The following table lists 10 crystals that contain silver together with their density of states near the Fermi level and maximum atomic spin moment, values that were obtained from r2SCAN calculations carried out in VASP. The crystal structures used in these calculations had previously been relaxed with PBEsol. It should be kept in mind that the mean atomic mass is determined by the formula and is not an outcome of the calculations.

| crystal | structure | mean atomic mass (u) | DOS within 0.2 eV of the Fermi level (states/eV per atom) | max. spin moment of an atom (μB) |
|---|---|---|---|---|
| Ag3Ru | Cmmm | 106.17 | 0.5 | 1.4 |
| LaMn2Ag3 | P6/mmm | 95.40 | 0.6 | 4.0 |
| TiAlAg6 | Pmm2 | 90.26 | 0.4 | 0.8 |
| CoAg | WC type | 83.40 | 0.5 | 2.0 |
| NiAg | P4/mmm | 83.28 | 1.0 | 0.4 |
| SrMnAgAs2 | I-4m2 | 80.05 | 0.2 | 4.0 |
| CoCu2Ag | Pmm2 | 73.47 | 0.9 | 1.8 |
| CoCu4Ag | R-3m | 70.16 | 0.3 | 1.9 |
| TbCoAgB2 | I-4m2 | 69.47 | 0.6 | 6.0 |
| NiAgO2 | P6_3/mmc | 49.64 | 0.4 | 1.0 |

For the crystals considered here, knowing the maximum atomic spin moment says little about the mean atomic mass, as no consistent relation between them can be seen.